# Net spin moment per atom and degree of spin polarisation near the Fermi level for a set of crystals that contain iron

Listed below are the calculated net spin moment per atom and degree of spin polarisation near the Fermi level of 16 crystals that contain iron. The calculations were done with r2SCAN in the unnamed plane-wave code. All structures were taken from an earlier relaxation with PBEsol.

| crystal | structure | net moment per atom (μB) | degree of spin polarisation (%) |
|---|---|---|---|
| Sr2AlFeO6 | P4/mmm | 0.34 | 22.32 |
| FeNiB2 | Amm2 | 0.35 | 18.43 |
| CrFe3Si4 | R3 | 0.69 | 44.49 |
| Nd2AlFeO6 | Fm-3m | 0.78 | 43.25 |
| YScFe4 | F-43m | 1.10 | 19.63 |
| Fe2Si | I4/mmm | 1.11 | 27.40 |
| Cr3FeAs4 | P2/m | 1.27 | 27.75 |
| Fe4CoPt5 | P4/mmm | 1.62 | 51.85 |
| Fe3CoPd3 | I4mm | 1.68 | 49.03 |
| HoFe2Sn2 | I4/mmm | 1.85 | 62.40 |
| Fe3CoNiPd | Amm2 | 1.87 | 65.82 |
| FeCo3 | P4/mmm | 2.02 | 65.08 |
| Fe2Ni | C2/m | 2.04 | 61.90 |
| Fe6PdPt | P4/mmm | 2.26 | 71.79 |
| MnFe2Co2 | Imm2 | 2.35 | 51.31 |
| Fe4Pt | I4/mmm | 2.36 | 62.63 |

The highest degree of spin polarisation near the Fermi level in the table belongs to Fe6PdPt, with 71.79 %, and the lowest degree of spin polarisation near the Fermi level to FeNiB2, with 18.43 %. Looking down the table, one sees that the net spin moment per atom mostly follows the degree of spin polarisation near the Fermi level: crystals with a higher degree of spin polarisation near the Fermi level usually have a larger net spin moment per atom.

A comparison of Fe3CoNiPd with MnFe2Co2 runs against this tendency: Fe3CoNiPd has a higher degree of spin polarisation near the Fermi level (65.82 % against 51.31 %), and yet its net spin moment per atom, 1.87 μB, is smaller than the 2.35 μB of MnFe2Co2. The mean degree of spin polarisation near the Fermi level is 62.21 % for the 3 crystals that contain palladium and 42.96 % for all other entries.